In this example we consider 6 crystals of three elements. For each of them the shear modulus, mean nearest-neighbour distance and maximum atomic spin moment were calculated at the r2SCAN level using GPAW, and the results are collected in the following table.

```
crystal,structure,shear modulus (GPa),mean nearest-neighbour distance (Å),max. spin moment of an atom (μB)
KMnAs,P4/nmm,20.86,2.853,4.0
Hf2CoPd,Heusler,50.33,2.815,1.5
MnPd2Sn,Heusler,33.52,2.772,4.1
MnNi2Sb,Heusler,28.00,2.612,3.8
Li6MnCl8,Fm-3m,20.36,2.552,4.4
MnBeSe2,P-4m2,26.50,2.341,4.3
```

- In most cases, a crystal whose shear modulus is higher has a maximum atomic spin moment that is smaller.
- The tendency does not hold for every pair. Compare MnPd2Sn and KMnAs: MnPd2Sn has the higher shear modulus (33.52 GPa against 20.86 GPa), while its maximum atomic spin moment is larger (4.1 μB against 4.0 μB).
- The shear modulus ranges from 20.36 GPa for Li6MnCl8 to 50.33 GPa for Hf2CoPd.